The ionisation energy and electron affinity of films with (11-20) faces

Calculations with r2SCAN in VASP gave the ionisation energy and electron affinity of 10 films with (11-20) faces. The table below shows the results. Before the calculations, all structures were relaxed with LDA.

| crystal | crystal structure | film | ionisation energy (eV) | electron affinity (eV) |
|---|---|---|---|---|
| Hg2TeSe(11-20) | P3m1 | 6.6 Å | 5.438 | 4.064 |
| Al2AsP(11-20) | P3m1 | 7.8 Å | 5.953 | 3.849 |
| MgZn3CdS5(11-20) | R3m | 7.7 Å | 6.395 | 3.296 |
| Ga2In2As3P(11-20) | R3m | 4.1 Å | 5.472 | 3.561 |
| InSb(11-20) | wurtzite | 11.4 Å | 4.891 | 3.732 |
| SrAgAs(11-20) | P6_3/mmc | 4.4 Å | 3.851 | 2.973 |
| NaSnP(11-20) | P6_3mc | 7.7 Å | 3.817 | 2.511 |
| NbAlN2(11-20) | P-3m1 | 5.8 Å | 3.527 | 3.469 |
| AlGa2Sb3(11-20) | P3m1 | 6.5 Å | 4.842 | 4.802 |
| InAlN2(11-20) | R-3m | 9.2 Å | 4.503 | 4.419 |

These crystals show no clear trend in the electron affinity with the ionisation energy.